For 15 crystals of space group Cm that contain selenium, we calculated volume per atom and formation energy with SevenNet-0, using SevenNet. The results are given in the following table.

| crystal | volume per atom (Å³) | formation energy (eV/atom) |
|---|---|---|
| Al2Se2S | 24.656 | -0.92 |
| Ga2Se2S | 24.892 | -0.61 |
| MgSn3PbTe2Se3 | 29.209 | -0.53 |
| Zn6CdHgSe8 | 25.247 | -0.63 |
| GeSnTeSe | 29.085 | -0.27 |
| Ge2SnTe2Se | 28.781 | -0.22 |
| Ge2Sb2Te3Se2 | 31.130 | -0.15 |
| Zn5Se2S3 | 21.533 | -0.77 |
| Mg2SeS | 25.029 | -1.32 |
| CdSnTeSe | 29.097 | -0.40 |
| In2Se2S | 30.373 | -0.53 |
| Zr2Sn2Te3SeS4 | 28.269 | -0.81 |
| MgPb4Se2S3 | 26.528 | -0.69 |
| K2Na5AgSe4 | 27.186 | -0.96 |
| GeSnSb4Se8 | 29.439 | -0.23 |

At the upper end of the volume per atom column stands Ge2Sb2Te3Se2 with 31.130 Å³. At the lower end stands Zn5Se2S3 with 21.533 Å³. The formation energy and the volume per atom tend to rise together: a higher formation energy usually comes with a larger volume per atom. Not every pair follows the rule. For Ge2SnTe2Se the formation energy is -0.22 eV/atom and for In2Se2S it is -0.53 eV/atom, yet the volume per atom of Ge2SnTe2Se (28.781 Å³) is smaller than that of In2Se2S (30.373 Å³). If the table is split into the 6 crystals that contain tellurium and the remainder, the mean volume per atom is 29.262 Å³ in the first group and 26.098 Å³ in the second.